## Calculated mean nearest-neighbour distance, lattice parameter b and formation energy of crystals of space group C222 that contain silicon

The table lists the mean nearest-neighbour distance, lattice parameter b and formation energy of 9 crystals of space group C222 that contain silicon. All values were calculated with PBE in CP2K.

| crystal | mean nearest-neighbour distance (Å) | b (Å) | formation energy (eV/atom) |
|---|---|---|---|
| ZrSi3O8 | 1.82 | 9.13 | -2.55 |
| Ca2Au3PdSi4 | 2.60 | 9.97 | -0.56 |
| Ta2MoSi6 | 2.56 | 8.27 | -0.47 |
| TiTaV2Si8 | 2.51 | 8.53 | -0.47 |
| Ti2PdSi3 | 2.57 | 8.32 | -0.45 |
| Ti2WMoSi8 | 2.51 | 8.56 | -0.44 |
| HfTi2TaSi4Ge4 | 2.61 | 8.81 | -0.41 |
| Hf2WMoSi8 | 2.54 | 8.64 | -0.40 |
| Zr2WMoSi8 | 2.56 | 8.68 | -0.40 |

For these crystals, the lattice parameter b and the formation energy appear unrelated. The largest lattice parameter b in the table is that of Ca2Au3PdSi4. The smallest is that of Ta2MoSi6. In Ti2WMoSi8 8.56 Å, Zr2WMoSi8 8.68 Å, Hf2WMoSi8 8.64 Å, one element moves down its group. The lattice parameter b rises at some steps and falls at others.